For 17 crystals that contain potassium, the Debye temperature, shear modulus and density were calculated with PET-OMat-S using UPET 0.3.1, and the results are collected in the table below. Of the quantities tabulated, only the mean atomic mass is obtained from the formula rather than calculated.

| crystal | structure | elastic Debye temperature (K) | shear modulus (GPa) | density (g/cm³) | mean atomic mass (u) |
|---|---|---|---|---|---|
| K2ReCl6 | Fm-3m | 144.1 | 5.43 | 3.109 | 53.0 |
| K2PtF4 | Fmmm | 167.5 | 7.68 | 4.407 | 49.9 |
| K4CdP2 | R-3m | 191.5 | 7.84 | 2.130 | 47.2 |
| K2Pb3Bi | R-3m | 111.0 | 8.29 | 6.815 | 151.5 |
| KNa2N9 | C2/m | 287.3 | 8.43 | 1.722 | 17.6 |
| K5NaMnCl8 | Immm | 222.6 | 8.80 | 1.955 | 37.1 |
| KNa2As | Heusler | 230.9 | 10.93 | 2.573 | 40.0 |
| K3Co2Cl7 | I4/mmm | 234.6 | 11.26 | 2.617 | 40.3 |
| KNa2P | Heusler | 276.8 | 11.64 | 2.007 | 29.0 |
| K2NiAs2 | Cmcm | 204.2 | 12.09 | 3.497 | 57.3 |
| KMnAs | P4/nmm | 200.4 | 12.58 | 3.904 | 56.3 |
| K2PbP3 | R-3m | 248.0 | 20.19 | 4.277 | 63.1 |
| KMnO2 | I-42d | 333.0 | 20.83 | 3.287 | 31.5 |
| KCdF3 | cubic perovskite | 297.4 | 21.01 | 3.880 | 41.7 |
| K2InCoF6 | Fm-3m | 321.4 | 22.24 | 3.729 | 36.6 |
| KEuCu5Pd5 | Cmm2 | 290.6 | 42.40 | 8.256 | 86.7 |
| K2ZrMoO6 | P4/mmm | 632.3 | 92.40 | 4.405 | 36.1 |

The Debye temperature ranges from 111.0 K for K2Pb3Bi up to 632.3 K for K2ZrMoO6. As a rule, though not without exceptions, the crystals with a higher shear modulus are also those with a higher Debye temperature. One departure from the trend involves KMnAs and KNa2N9. The shear modulus is 12.58 GPa for KMnAs and 8.43 GPa for KNa2N9, whereas the Debye temperature is 200.4 K and 287.3 K respectively, so the Debye temperature of KMnAs is lower despite its higher shear modulus.